# Computed band gap, mean nearest-neighbour distance and density for a set of crystals that contain tin

This table collects the band gap, mean nearest-neighbour distance and density of 12 crystals that contain tin. The values come from PBE+D3 calculations carried out in CP2K. Unlike the other columns, the mean atomic mass requires no calculation, only the formula.

```
crystal	structure	band gap (eV)	mean nearest-neighbour distance (Å)	density (g/cm³)	mean atomic mass (u)
LiAgSnAs2	P-4m2	0.00	2.643	5.5	76.67
Si5Sn2C	Cmm2	0.00	2.223	3.9	48.73
SnPbBr6	R3	1.36	2.725	4.8	100.67
K2SnBr6	P4/mnc	1.14	2.861	3.7	75.15
SnPbO2	P4mm	0.72	2.289	7.5	89.48
Li2Ag2Sn2Sb3As	Fmm2	0.00	2.692	5.7	90.72
Rb2SnCl6	Fm-3m	2.17	2.751	3.0	55.82
Sn2PbC3	P3m1	0.76	2.209	7.8	80.11
Sr6GeSnO2	Pmma	0.00	2.759	4.7	74.91
SnPbCl6	R3	2.32	2.549	3.7	67.33
SrCa2SnF8	P4mm	3.75	2.270	3.8	36.54
Ge2Sn	C2/m	0.00	2.559	5.2	87.99
```

Where the density is higher, the mean atomic mass is mostly higher too. Sn2PbC3 and SnPbBr6 depart from this. Sn2PbC3 has the higher density (7.8 g/cm³ against 4.8 g/cm³), yet its mean atomic mass is lower (80.11 u against 100.67 u). Density is the mean atomic mass over the volume per atom. The atoms of SnPbBr6 are heavier, but its volume per atom, 34.71 Å³, exceeds that of Sn2PbC3, 17.08 Å³, by enough to make SnPbBr6 the less dense crystal. The 4 crystals that contain lead have a mean density of 6.0 g/cm³, against 4.4 g/cm³ for the others. No crystal in the table exceeds the density of Sn2PbC3, which is 7.8 g/cm³. None falls below that of Rb2SnCl6, which is 3.0 g/cm³.